Listed here are 11 crystals of space group R-3m together with their elastic constant C33 and shear modulus, each obtained from a PET-OMat-S calculation in UPET.

| crystal | C33 (GPa) | shear modulus (GPa) |
|---|---|---|
| ZrMn2Ru4Mo | 338 | 72 |
| LiFe6Si4 | 331 | 73 |
| Co3Cu | 326 | 81 |
| NiAuS2 | 302 | 27 |
| Y3In2N5 | 292 | 94 |
| NbNiSi4 | 280 | 68 |
| In2Ni3 | 199 | 47 |
| Al4In | 80 | 14 |
| GdTaP2Cl2 | 75 | 14 |
| Cu2PI | 66 | 20 |
| Ge2Pb3Te5 | 64 | 24 |

The shear modulus and the elastic constant C33 tend to rise together: a higher shear modulus usually comes with a higher elastic constant C33. Not every pair follows the pattern. For Y3In2N5 and ZrMn2Ru4Mo, the shear moduli are 94 GPa and 72 GPa, so Y3In2N5 has the higher shear modulus, yet the elastic constants C33 are 292 GPa and 338 GPa, and the elastic constant C33 of Y3In2N5 is the lower one.